## Calculated maximum shift of a host atom, outward shift of the neighbours and defect formation energy of point defects in crystals that contain iodine

The table lists the maximum shift of a host atom, outward shift of the neighbours and defect formation energy of 8 point defects in crystals that contain iodine, calculated with MACE-MPA-0+D3(BJ) in MACE 0.3.16.

\begin{tabular}{lrrrrr}
\hline
crystal & crystal structure & defect & max. shift of a host atom (Å) & mean outward shift of neighbours (Å) & defect formation energy (eV) \\
\hline
NbI2O & C2 & O vacancy, cell of 31 atoms & 0.219 & 0.14 & 4.9 \\
Mg2AsI & P3m1 & I vacancy, cell of 35 atoms & 0.102 & 0.10 & 3.2 \\
BiSI & Pnma & I-on-Bi antisite, cell of 24 atoms & 0.378 & 0.19 & 2.4 \\
Sn2I3Br & P3m1 & Sn vacancy (next to 6 I), cell of 23 atoms & 0.160 & -0.05 & 2.0 \\
Rb2PtI6 & Fm-3m & I vacancy, cell of 35 atoms & 0.216 & -0.03 & 1.5 \\
BiI & C2/m & I vacancy (site 2 of 2), cell of 23 atoms & 0.494 & -0.40 & 1.0 \\
Sr4SiIBr3 & P-43m & Sr vacancy, cell of 35 atoms & 2.326 & 0.85 & 0.9 \\
LiAuI4 & P2\_1/c & Li-on-Au antisite, cell of 24 atoms & 0.928 & 0.05 & -1.6 \\
\hline
\end{tabular}

As a rule, though with exceptions, the crystals with a larger maximum shift of a host atom have a lower defect formation energy. The tendency does not hold for the O vacancy in NbI2O and the Sn vacancy in Sn2I3Br. Although the O vacancy in NbI2O has the larger maximum shift of a host atom, 0.219 Å compared with 0.160 Å, its defect formation energy of 4.9 eV is higher than the 2.0 eV of the Sn vacancy in Sn2I3Br. The O vacancy in NbI2O and the I vacancy in Rb2PtI6 have nearly the same maximum shift of a host atom (0.219 Å and 0.216 Å), but their defect formation energy differs clearly: 4.9 eV against 1.5 eV.

Only neutral defects are treated, and atoms removed or added are taken from or given to the pure elements.